Crystals that contain nickel and their band gap, elastic constant C44 and elastic constant C11

We calculated the band gap, elastic constant C44 and elastic constant C11 of 9 crystals that contain nickel at the r2SCAN+rVV10 level with the unnamed plane-wave code. The values are listed in the table below.

```
crystal     structure  band gap (eV)  C44 (GPa)  C11 (GPa)
AlNi        CsCl type            0.0      138.2      234.9
MnNiO3            R-3            1.8      114.6      393.9
Al3NiPt          P3m1            0.0       94.7      258.9
InNi        CsCl type            0.0       75.4      174.3
YNiSb    half-Heusler            0.4       52.8      212.1
NiH2O2          P-3m1            2.6       39.4      190.5
ZrNiF6          Fm-3m            3.4       18.7      231.4
NiCl2            R-3m            2.2        7.1      107.5
Ni2SeS          P-6m2            0.0        4.5      181.1
```

There is a broad tendency for the elastic constant C11 to increase with the elastic constant C44: entries with a higher elastic constant C44 mostly show a higher elastic constant C11. The trend does not hold for InNi and ZrNiF6. The elastic constant C44 is higher for InNi (75.4 GPa) than for ZrNiF6 (18.7 GPa), but the elastic constant C11 of InNi, 174.3 GPa, is lower than the 231.4 GPa of ZrNiF6. The values of elastic constant C44 span the interval between 4.5 GPa, for Ni2SeS, and 138.2 GPa, for AlNi.